For 10 crystals that contain iridium, the longitudinal speed of sound and Debye temperature were computed with PBEsol in Quantum ESPRESSO 7.5, and the results appear in the table.

```
crystal   structure  longitudinal speed of sound (km/s)  elastic Debye temperature (K)
GaIr      CsCl type                               4.465                         253.99
TiZnIr2      P4/mmm                               4.997                         344.59
IrWGe2      Heusler                               4.668                         297.37
IrRu        WC type                               5.881                         445.78
IrRu          P-3m1                               5.859                         442.65
LiIr        WC type                               4.424                         325.80
IrRu2     CdI2 type                               6.483                         530.24
RhIr         P4/mmm                               5.918                         472.42
Al2CuIr      P4/mmm                               5.449                         407.92
MgZrAlIr      F-43m                               5.264                         361.33
```

At one end of the range was IrRu2, with a longitudinal speed of sound of 6.483 km/s. At the other was LiIr, with 4.424 km/s. Crystals with a higher longitudinal speed of sound mostly had a higher Debye temperature as well. The tendency did not hold for GaIr and LiIr. Although GaIr had the higher longitudinal speed of sound, 4.465 km/s against 4.424 km/s, its Debye temperature was lower (253.99 K against 325.80 K).